Crystals that contain niobium compared by mean nearest-neighbour distance and formation energy

We calculated the mean nearest-neighbour distance and formation energy of 9 crystals that contain niobium with r2SCAN. The calculations used the unnamed code. The table gives the results. Unlike the other columns, the mean atomic mass needs no calculation. The formula gives it.

| crystal | mean nearest-neighbour distance (Å) | formation energy (eV/atom) | mean atomic mass (u) |
|---|---|---|---|
| Ta3Nb (P4/mmm) | 2.862 | 0.006 | 159 |
| Ta2NbW5 (I4/mmm) | 2.774 | -0.092 | 172 |
| Nb3AlRu8 (R3m) | 2.649 | -0.028 | 93 |
| NbBiSe4 (Cmmm) | 2.622 | -0.438 | 103 |
| Nb2Al3Ni (P6_3/mmc) | 2.571 | -0.581 | 54 |
| Ta2Nb3C5 (R-3m) | 2.231 | -0.715 | 70 |
| BaSrZrNbO6 (F-43m) | 2.209 | -3.316 | 51 |
| NbAuN2 (R-3m) | 2.065 | -0.477 | 79 |
| HfNbO4 (I4_1/a) | 1.998 | -3.134 | 56 |

Formation energy and mean nearest-neighbour distance mostly rise together. A higher formation energy usually comes with a larger mean nearest-neighbour distance. An exception is NbAuN2. Its formation energy of -0.477 eV/atom is higher than the -0.715 eV/atom of Ta2Nb3C5. Its mean nearest-neighbour distance of 2.065 Å is smaller than the 2.231 Å of Ta2Nb3C5.